**Table of work function, surface energy and mean nearest-neighbour distance for films with (100) faces**

The table listed the work function, surface energy and mean nearest-neighbour distance of 8 films with (100) faces, calculated with PBEsol in Quantum ESPRESSO 7.5.

```
crystal          crystal structure   film  work function (eV)  surface energy (J/m²)  mean nearest-neighbour distance (Å)
TiTaCo2Si2(100)             Pmn2_1  5.5 Å                4.63                  3.075                               2.3535
YSc4N5(100)                   C2/m  4.6 Å                3.81                  3.344                               2.0165
AuRhPb4(100)                  I422  7.0 Å                3.63                  0.517                               2.7592
Al4Ni3Pt(100)                 Cmmm  8.7 Å                4.33                  2.356                               2.4631
Sc2AlIn2N5(100)               C2/m  4.6 Å                4.99                  2.476                               2.0733
TaNbN2(100)                   Imm2  7.3 Å                4.29                  3.316                               2.1282
NiPt2Te3(100)                 C2/m  8.3 Å                4.79                  0.621                               2.5134
Hf2Mo2CN(100)                 Cmmm  7.0 Å                3.78                  2.373                               2.1071
```

The mean nearest-neighbour distance ranged from 2.0165 Å for YSc4N5(100) to 2.7592 Å for AuRhPb4(100). The table showed a tendency for crystals of higher surface energy to have a smaller mean nearest-neighbour distance. Compared with Hf2Mo2CN(100), TiTaCo2Si2(100) had a higher surface energy, 3.075 J/m² against 2.373 J/m², but a larger mean nearest-neighbour distance, 2.3535 Å against 2.1071 Å, contrary to the tendency.